Crystals of space group P-6m2: calculated volume per atom, density of states near the Fermi level, formation energy and density

Listed below are 10 crystals of space group P-6m2, each with its volume per atom, density of states near the Fermi level, formation energy and density as calculated with PBE in CP2K 2026.2.

```
crystal    volume per atom (Å³)  DOS within 0.2 eV of the Fermi level (states/eV per atom)  formation energy (eV/atom)  density (g/cm³)
Zr4AlGe                    20.2                                                        0.8                       -0.49             6.35
TaW2N3                     10.4                                                        0.5                       -0.53            15.68
ScAl2P3                    17.2                                                        0.2                       -0.73             3.09
NbW4C5                     10.6                                                        0.3                       -0.24            13.88
ScAl2Sb3                   24.8                                                        0.5                       -0.22             5.19
W2SiGe                     15.6                                                        0.3                        0.12            12.47
ScAl2As3                   19.4                                                        0.2                       -0.56             4.62
Ti4ZnPbC2                  15.0                                                        0.5                       -0.59             6.76
TiWN2                       9.9                                                        0.2                       -1.09            10.91
Sc4ZnPb                    22.6                                                        1.4                       -0.28             5.54
```

Broadly, the volume per atom and the density move in opposite directions, with some exceptions. For Sc4ZnPb, the volume per atom of 22.6 Å³ exceeds the 17.2 Å³ of ScAl2P3, yet its density is higher, 5.54 g/cm³ against 3.09 g/cm³, contrary to the trend. Density is mean atomic mass over volume per atom, so Sc4ZnPb, with heavier atoms on average (75.4 u against 32.0 u), is denser than ScAl2P3 even though each of its atoms occupies more space.

Densities from PBE are usually slightly too low, because the volumes it gives are slightly larger than measured.